**Results for crystals that contain gallium: band gaps**

The table lists the band gaps of 13 crystals that contain gallium, as calculated with r2SCAN in GPAW 26.7.0. Structural relaxation had been carried out separately, with PBEsol, prior to these calculations. Unlike the other columns, the mean atomic mass follows from the formula alone.

```
crystal            mean atomic mass (u)  band gap (eV)
Al3GaO6 (R-3)                        25            5.5
GaAl3N4 (Pm)                         26            4.2
Sc2AlGaO6 (P-6m2)                    28            3.8
Al2Ga2CO4 (Cc)                       30            3.8
Al2GaP3 (I-4m2)                      36            1.9
Sc2GaInO6 (R3)                       37            3.9
AlGa3P2N2 (P3m1)                     41            0.0
NbGaC2 (P6_3mc)                      47            0.4
Y3ScGaInN6 (Cm)                      48            1.5
Al2GaIn3P6 (P3m1)                    54            1.2
Ga2AsP (Ima2)                        61            1.5
AlGa7Sb3As5 (Cm)                     78            0.3
AlGa2Sb3 (I-4m2)                     89            0.8
```

The largest band gap in the table is found for Al3GaO6 (5.5 eV), the smallest for AlGa3P2N2 (0.0 eV). Where the band gap is larger, the mean atomic mass is usually lower.

Not all crystals follow this pattern. For Ga2AsP, the band gap is 1.5 eV and thus larger than the 0.0 eV of AlGa3P2N2, while the mean atomic mass of Ga2AsP (61 u) is higher than that of AlGa3P2N2 (41 u). The 4 crystals that contain oxygen have a mean band gap of 4.2 eV, against 1.3 eV for the remaining crystals.